## Crystals of space group R-3m: calculated maximum zone-centre phonon frequency without LO shift and mean nearest-neighbour distance

The maximum zone-centre phonon frequency without LO shift and mean nearest-neighbour distance reported here for 17 crystals of space group R-3m are calculated values. I obtained them with MACE-MPA-0, as implemented in MACE 0.3.16, and list them in the table.

| crystal | max. phonon at Γ, no LO shift (cm⁻¹) | mean nearest-neighbour distance (Å) |
|---|---|---|
| BaCaC2O6 | 1425 | 1.574 |
| Al5In2 | 264 | 2.878 |
| AlInFe2Co4 | 345 | 2.442 |
| Ti3NbC4 | 708 | 2.183 |
| CdPbTe2 | 104 | 3.128 |
| Ga4C3 | 532 | 2.017 |
| SnPbSe2 | 135 | 3.055 |
| Ti3N2 | 536 | 2.082 |
| NaLi6BiO6 | 584 | 2.046 |
| Ca8ZnSnO10 | 511 | 2.391 |
| RbKCu2O3 | 712 | 2.168 |
| Li2Pd3Se8S | 329 | 2.543 |
| MgPd4O8 | 514 | 2.073 |
| Co3Cu3Sn2 | 215 | 2.543 |
| ZrHf2Ti2N5 | 494 | 2.197 |
| Zr3Hf2Se10 | 225 | 2.711 |
| MnCoS2 | 217 | 2.425 |

In this set, the maximum zone-centre phonon frequency without LO shift is highest for BaCaC2O6 and lowest for CdPbTe2, at 1425 cm⁻¹ and 104 cm⁻¹ respectively. As a rule, though not without exception, a crystal with a higher maximum zone-centre phonon frequency without LO shift has a smaller mean nearest-neighbour distance here. An exception is RbKCu2O3: its maximum zone-centre phonon frequency without LO shift of 712 cm⁻¹ is higher than that of Ga4C3 (532 cm⁻¹), but its mean nearest-neighbour distance is larger, 2.168 Å compared with 2.017 Å. I find a mean maximum zone-centre phonon frequency without LO shift of 888 cm⁻¹ for the 3 crystals that contain carbon, and of 370 cm⁻¹ for the rest.